# Results for crystals of space group P3m1: density, formation energy and mean nearest-neighbour distance

The table lists the density, formation energy and mean nearest-neighbour distance of 16 crystals of space group P3m1, calculated with PBE+D3(BJ) in GPAW 26.7.0.

```json
[
  {"crystal": "K4Ga4Se7S", "density (g/cm³)": 3.607, "formation energy (eV/atom)": -0.131, "mean nearest-neighbour distance (Å)": 2.7705},
  {"crystal": "In4Se3S", "density (g/cm³)": 5.351, "formation energy (eV/atom)": -0.512, "mean nearest-neighbour distance (Å)": 2.6240},
  {"crystal": "Ta2NbWSe8", "density (g/cm³)": 8.388, "formation energy (eV/atom)": -0.750, "mean nearest-neighbour distance (Å)": 2.5788},
  {"crystal": "GeSn2Te3SeS2", "density (g/cm³)": 6.200, "formation energy (eV/atom)": -0.159, "mean nearest-neighbour distance (Å)": 2.7773},
  {"crystal": "PtReMo2S8", "density (g/cm³)": 6.634, "formation energy (eV/atom)": -0.554, "mean nearest-neighbour distance (Å)": 2.4066},
  {"crystal": "SnTeS", "density (g/cm³)": 5.913, "formation energy (eV/atom)": -0.255, "mean nearest-neighbour distance (Å)": 2.7390},
  {"crystal": "V2Pt3Se9S", "density (g/cm³)": 7.991, "formation energy (eV/atom)": -0.463, "mean nearest-neighbour distance (Å)": 2.5011},
  {"crystal": "Hf2VSe3S3", "density (g/cm³)": 6.403, "formation energy (eV/atom)": -1.268, "mean nearest-neighbour distance (Å)": 2.5415},
  {"crystal": "Ga4TeSe3", "density (g/cm³)": 5.163, "formation energy (eV/atom)": -0.484, "mean nearest-neighbour distance (Å)": 2.4920},
  {"crystal": "Hf2Sn2SeS7", "density (g/cm³)": 5.531, "formation energy (eV/atom)": -1.098, "mean nearest-neighbour distance (Å)": 2.5730},
  {"crystal": "Ga7InSe8", "density (g/cm³)": 5.101, "formation energy (eV/atom)": -0.548, "mean nearest-neighbour distance (Å)": 2.4916},
  {"crystal": "WSnSeS3", "density (g/cm³)": 6.580, "formation energy (eV/atom)": -0.439, "mean nearest-neighbour distance (Å)": 2.5229},
  {"crystal": "NbTeSe", "density (g/cm³)": 7.275, "formation energy (eV/atom)": -0.640, "mean nearest-neighbour distance (Å)": 2.6709},
  {"crystal": "VW3Te4S4", "density (g/cm³)": 8.492, "formation energy (eV/atom)": -0.518, "mean nearest-neighbour distance (Å)": 2.5043},
  {"crystal": "HfPtSe3S", "density (g/cm³)": 8.084, "formation energy (eV/atom)": -0.926, "mean nearest-neighbour distance (Å)": 2.5508},
  {"crystal": "Ga2PN", "density (g/cm³)": 4.769, "formation energy (eV/atom)": -0.185, "mean nearest-neighbour distance (Å)": 2.0949}
]
```

Within this set of crystals, the formation energy cannot be inferred from the mean nearest-neighbour distance, since no clear connection between the two is present.